## On the formation energy and effective hole mass of crystals of space group I-4

What follows is a table of 10 crystals of space group I-4 together with their formation energy and effective hole mass. The values are not measured but calculated, using WC as implemented in SIESTA. A calculation of this kind cannot decide whether a crystal can be made, and some of the crystals here exist only on paper.

```
crystal,formation energy (eV/atom),hole mass (mₑ)
Zr2HfTiO8,-3.534,1.55
GaInHgTe4,-0.272,0.11
Ga2CdS4,-0.716,0.44
Zr2TiGeO8,-3.050,1.96
Zr2TiSiO8,-3.328,2.24
Al2CuAuSe4,-0.480,0.31
MgGa2Te4,-0.439,0.26
ZrTi2SnO8,-2.850,2.54
MgCdSi2As4,-0.203,0.18
MgGa2Se4,-0.790,0.42
```

Of the crystals listed, MgCdSi2As4 has the highest formation energy, -0.203 eV/atom, and Zr2HfTiO8 the lowest, at -3.534 eV/atom. The formation energy broadly moves against the effective hole mass, so that crystals whose effective hole mass is larger tend to have a formation energy that is lower. A departure from this tendency is seen for ZrTi2SnO8 and Zr2HfTiO8. Of the two, ZrTi2SnO8 has the larger effective hole mass, 2.54 mₑ compared with 1.55 mₑ, whereas its formation energy, -2.850 eV/atom, is higher than the -3.534 eV/atom of Zr2HfTiO8.